Computed minimum direct gaps for crystals that contain cadmium

This table collects calculated minimum direct gaps for 11 crystals that contain cadmium, obtained with PBEsol in Quantum ESPRESSO. Unlike the other columns, the mean atomic mass is not calculated but taken from the formula.

```
crystal          structure  mean atomic mass (u)  minimum direct gap (eV)
BeCdF4                Cmmm                    33                    4.122
LiCdP         half-Heusler                    50                    0.615
CdWF6                  R-3                    51                    0.642
Cd2WMoO8                P2                    53                    2.557
ZnCdCl4                I-4                    53                    3.483
ZrCdN2                R-3m                    58                    2.214
MgCdSeS               Pmm2                    62                    1.560
Hf4Cd3SnO12           Im-3                    68                    3.539
Cs2Cd2Br3Cl3          R-3m                    84                    0.949
Cd3Pb2SeS4            Imm2                    96                    1.080
CdPbSe2                 Cm                   119                    1.028
```

Of all entries, BeCdF4 has the largest minimum direct gap (4.122 eV) and LiCdP the smallest minimum direct gap (0.615 eV). The table shows no clear relation between the minimum direct gap and the mean atomic mass.